Each row of the table is one of 8 sheets that contain gallium. The columns hold band gap, mean nearest-neighbour distance and in-plane Young's modulus. These were obtained from calculations with PBEsol in GPAW 26.7.0.

```
crystal	band gap (eV)	mean nearest-neighbour distance (Å)	in-plane Young's modulus (N/m)
Al2Ga2TeSeS2	1.26	2.4118	69.00
Ga6TeSe5	2.00	2.4716	68.42
Ga6Te3SeS2	1.03	2.4781	65.44
Ga6Te5Se	1.63	2.5354	60.41
GaTlSe2	0.82	2.5746	53.06
GaAuTeSe	0.00	2.5271	47.84
Li3AlGa2S6	2.64	2.3358	40.06
GaCl3	3.89	2.3737	30.90
```

The mean nearest-neighbour distance is largest for GaTlSe2 (2.5746 Å) and smallest for Li3AlGa2S6 (2.3358 Å). In this table, a larger mean nearest-neighbour distance tends to go with a smaller band gap. The tendency has exceptions.

Ga6Te5Se and Ga6Te3SeS2 are an example of an exception. Although the mean nearest-neighbour distance of Ga6Te5Se is larger, at 2.5354 Å against 2.4781 Å, its band gap is larger, at 1.63 eV against 1.03 eV. Ga6Te5Se and GaAuTeSe stand close together in mean nearest-neighbour distance, at 2.5354 Å and 2.5271 Å. In band gap they are clearly apart, at 1.63 eV and 0.00 eV.